The table lists elastic constant C11 and shear modulus for 14 crystals that contain silver, all calculated with PBEsol in the unnamed code.

| crystal | structure | C11 (GPa) | shear modulus (GPa) |
|---|---|---|---|
| CsAgO | I4/mmm | 40.6 | 8.97 |
| Ni2AgGe | Heusler | 180.5 | 9.21 |
| TlCd2AgSe4 | I-42m | 60.9 | 13.81 |
| LiAg | CsCl type | 53.6 | 14.61 |
| InAgSe2 | R-3m | 112.7 | 18.96 |
| In3AgAs2Se2 | P-4m2 | 87.1 | 19.06 |
| AgGaS2 | I-42d | 94.0 | 21.88 |
| Ba2Ag2BiP | P-6m2 | 99.9 | 25.66 |
| SrAl2Ag | P4/mmm | 64.2 | 27.74 |
| TiAgRhRu | F-43m | 221.6 | 35.60 |
| ZrTiAg | P4/nmm | 148.4 | 43.40 |
| Hf2AgSb3 | P-4m2 | 147.2 | 44.43 |
| In2Ni3Ag | P-6m2 | 196.8 | 47.69 |
| Ag5Pt3 | R-3m | 280.1 | 51.69 |

The elastic constant C11 is highest for Ag5Pt3 (280.1 GPa) and lowest for CsAgO (40.6 GPa). As a rule, a higher elastic constant C11 goes with a higher shear modulus in this table. Against the trend, the shear modulus of Ni2AgGe (9.21 GPa) is lower than that of SrAl2Ag (27.74 GPa), even though the elastic constant C11 of Ni2AgGe is higher, 180.5 GPa against 64.2 GPa.